## Calculated maximum gap near the Fermi level and change in volume per atom of tin-doped crystals

The following table gives calculated values for 17 tin-doped crystals: the maximum gap near the Fermi level and change in volume per atom, obtained with r2SCAN in the unnamed plane-wave code.

```
crystal     crystal structure                                                               defect  max. gap near the Fermi level (eV)  change in volume (%)
Pb3O4                    Pbam                                           Sn-doped, cell of 28 atoms                                 1.3                 -1.55
LaBi2IO4               P4/mmm                                           Sn-doped, cell of 32 atoms                                 0.7                 -0.82
SrAgBiSe3              P2_1/m                                           Sn-doped, cell of 24 atoms                                 0.9                 -0.77
Sc4In3N7                 C2/m                                           Sn-doped, cell of 28 atoms                                 1.7                 -0.33
Al3In4Sb7                  Cm                                           Sn-doped, cell of 42 atoms                                 0.7                 -0.02
Al4As3P                  Amm2                                           Sn-doped, cell of 64 atoms                                 1.7                  0.61
GaInP2                  P-4m2                                           Sn-doped, cell of 32 atoms                                 1.2                  0.72
Zn3CdO4                    Pm  Sn-doped, −1.5% biaxial strain in the (001) plane, cell of 32 atoms                                 1.0                  0.99
Na2Ge3P3                 C2/m                                           Sn-doped, cell of 48 atoms                                 1.0                  1.01
Al5Ga3AsP7                R3m                                           Sn-doped, cell of 48 atoms                                 1.6                  1.07
ScAl3C3              P6_3/mmc                                           Sn-doped, cell of 56 atoms                                 0.6                  1.08
In6SbAsP4                C222                                           Sn-doped, cell of 24 atoms                                 0.2                  1.18
AlGa2In3N6               P3m1                                           Sn-doped, cell of 36 atoms                                 0.3                  1.84
Al2GaInN4               P-42m    Sn-doped, +1% biaxial strain in the (001) plane, cell of 32 atoms                                 2.0                  1.99
MgZn3O4                    Cm                                           Sn-doped, cell of 48 atoms                                 1.1                  2.03
NbAlO4                   C2/m                                           Sn-doped, cell of 36 atoms                                 3.7                  3.21
Si3N4                    P31c                                           Sn-doped, cell of 28 atoms                                 4.3                  4.33
```

In this table, the change in volume per atom and the maximum gap near the Fermi level show no clear relation to each other.